## Calculated surface energy, minimum direct gap, mean nearest-neighbour distance and ionisation energy of films with (010) faces

Here the calculated surface energy, minimum direct gap, mean nearest-neighbour distance and ionisation energy are shown for 15 films with (010) faces. The values come from r2SCAN calculations carried out in the unnamed code.

```
crystal           crystal structure    film  surface energy (J/m²)  minimum direct gap (eV)  mean nearest-neighbour distance (Å)  ionisation energy (eV)
TiO2(010)                      Pbca   4.6 Å                    0.9                    3.866                               1.8209                     8.4
ScTaO4(010)                    C2/c  10.8 Å                    1.2                    4.252                               1.9236                     6.8
MgZn2O3(010)                 Cmc2_1  17.0 Å                    1.1                    2.146                               1.9327                     6.4
MgHgS2(010)                      Cm   4.1 Å                    0.4                    2.537                               2.3988                     6.4
CsCN(010)                      Amm2  14.4 Å                    0.2                    5.203                               1.8682                     6.0
Al2GaAsP2(010)                 Imm2   9.8 Å                    0.9                    1.495                               2.3607                     5.7
AlGa3P2N2(010)                   Cm   8.8 Å                    0.9                    1.868                               2.0055                     5.6
AlBN2(010)                   Pmc2_1  20.1 Å                    3.0                    2.619                               1.6573                     5.4
RuAs2(010)                     Pnnm  15.4 Å                    1.4                    0.480                               2.4276                     5.2
AlIn4Sb5(010)                    Cm   4.6 Å                    0.4                    1.622                               2.7300                     5.1
HgP4(010)                    P2_1/c  13.0 Å                    0.7                    0.665                               2.2583                     5.1
ZnCd3O4(010)                   C2/m   6.6 Å                    1.4                    0.170                               2.0974                     5.0
Al2Ga3InSb6(010)                 Cm   6.6 Å                    0.6                    0.612                               2.6694                     4.9
LaInCu2O4(010)                 C2/m   5.5 Å                    0.8                    1.376                               1.9012                     4.0
Li2PdO2(010)                   Immm   3.8 Å                    0.7                    2.051                               1.9187                     3.9
```

At 8.4 eV, the ionisation energy of TiO2(010) is the highest in this set, while Li2PdO2(010) has the lowest ionisation energy, 3.9 eV. In this table, a higher ionisation energy mostly goes along with a larger minimum direct gap.

This does not hold for RuAs2(010) and Li2PdO2(010). Although RuAs2(010) has the higher ionisation energy of the two (5.2 eV against 3.9 eV), its minimum direct gap is smaller, at 0.480 eV against 2.051 eV. Among the crystals, 3 contain indium. Their mean ionisation energy is 4.7 eV, compared with 5.8 eV for the remaining ones.